**Computed density and mean nearest-neighbour distance of crystals of three elements**

The table lists the density and mean nearest-neighbour distance of 11 crystals of three elements, calculated with PBEsol in Quantum ESPRESSO 7.5. Values of the mean atomic mass were taken from the formula of each crystal rather than from the calculations.

| crystal | structure | mean atomic mass (u) | density (g/cm³) | mean nearest-neighbour distance (Å) |
|---|---|---|---|---|
| Ba3LiN | P6_3/mmc | 86.6 | 3.7 | 2.9628 |
| TlAuPd2 | Heusler | 153.5 | 15.2 | 2.7940 |
| Pt4Bi7Sb | R3 | 197.1 | 13.1 | 2.7423 |
| ZnCd5Te6 | P31m | 116.1 | 5.8 | 2.7385 |
| CuAuTe | Cmcm | 129.4 | 10.0 | 2.5743 |
| Al2SnC2 | P-3m1 | 39.3 | 4.8 | 2.1831 |
| YAl3N4 | Pm-3m | 28.2 | 4.5 | 2.1772 |
| TiNbC2 | I4_1/amd | 41.2 | 6.5 | 2.1667 |
| TaAgO3 | cubic perovskite | 67.4 | 9.1 | 2.1405 |
| Co4BC | I422 | 43.1 | 8.7 | 2.0807 |
| ZrHfO4 | Pmmn | 55.6 | 8.4 | 2.0702 |

- The density ranged from 3.7 g/cm³ for Ba3LiN to 15.2 g/cm³ for TlAuPd2.
- A higher density was, as a rule, accompanied by a higher mean atomic mass.
- Against this tendency, the density of TiNbC2 (6.5 g/cm³) exceeded that of Ba3LiN (3.7 g/cm³), while the mean atomic mass of TiNbC2, at 41.2 u, was lower than that of Ba3LiN, at 86.6 u.
- Despite heavier atoms, Ba3LiN was less dense than TiNbC2. This was explained by the larger volume per atom of Ba3LiN, 38.81 Å³ compared with 10.47 Å³, as density is mean atomic mass over volume per atom.